### Computed band gaps for a set of crystals of two elements

The table below lists the band gaps of 7 crystals of two elements, as calculated with PBE in Elk. Before these calculations, the crystal structures had been relaxed with a different method, r2SCAN. No calculation is needed for the mean atomic mass, since it follows from the formula alone.

| crystal | structure | mean atomic mass (u) | band gap (eV) |
|---|---|---|---|
| TiAu | P4/nmm | 122 | 0.00 |
| NbIr | Pmma | 143 | 0.00 |
| Pd4Se | P-42_1c | 101 | 0.00 |
| RuSi | P2_13 | 65 | 0.23 |
| Li3Bi | Fm-3m | 57 | 0.38 |
| RbCl | rock salt | 60 | 4.96 |
| Li2O | antifluorite | 10 | 5.05 |

In general, a higher mean atomic mass goes along with a smaller band gap in these crystals, with some exceptions. The tendency does not hold for RbCl and Li3Bi. Here the crystal with the higher mean atomic mass is RbCl (60 u against 57 u), but the band gap of RbCl (4.96 eV) is larger than that of Li3Bi (0.38 eV).